Computed volume per atom, minimum direct gap and effective electron mass for crystals that contain magnesium

The table below lists the volume per atom, minimum direct gap and effective electron mass of 10 crystals that contain magnesium, as calculated with PBE in the unnamed plane-wave code. Calculations of this type could not tell whether each of the crystals was possible to make, and a number of them existed only on paper.

| crystal | volume per atom (Å³) | minimum direct gap (eV) | electron mass (mₑ) |
|---|---|---|---|
| Mg4CdO5 (R-3m) | 10.4 | 2.370 | 0.392 |
| Mg4CdO5 (I4/m) | 10.5 | 3.003 | 0.292 |
| Mg2SiSnO6 (R3) | 10.3 | 3.506 | 0.366 |
| MgNb2Pb3O9 (P-3m1) | 13.5 | 2.646 | 0.315 |
| MgHfO3 (Cm) | 11.0 | 3.716 | 1.589 |
| Mg2ZnCdSe4 (Cm) | 26.8 | 1.519 | 0.141 |
| MgZn4CdO6 (Cm) | 13.0 | 0.812 | 0.159 |
| MgZnGe4O10 (Amm2) | 11.1 | 1.881 | 0.255 |
| CaMg2HgSe4 (R3m) | 23.3 | 1.034 | 0.309 |
| Mg5Hg2Te6Se (Imm2) | 33.9 | 1.117 | 0.131 |

On the whole, where the effective electron mass was larger, the volume per atom was smaller. This tendency did not hold for MgNb2Pb3O9 and Mg4CdO5 (I4/m). Although MgNb2Pb3O9 had the larger effective electron mass (0.315 mₑ against 0.292 mₑ), its volume per atom of 13.5 Å³ was larger than the 10.5 Å³ of Mg4CdO5 (I4/m). In the comparison of MgHfO3 with Mg2SiSnO6, the tendency did not hold either. MgHfO3 reached the larger effective electron mass of the two (1.589 mₑ versus 0.366 mₑ), yet its volume per atom (11.0 Å³) was larger than that of Mg2SiSnO6 (10.3 Å³). Splitting the table gave a mean volume per atom of 28.0 Å³ for the 3 crystals that contain selenium and of 11.4 Å³ for the others.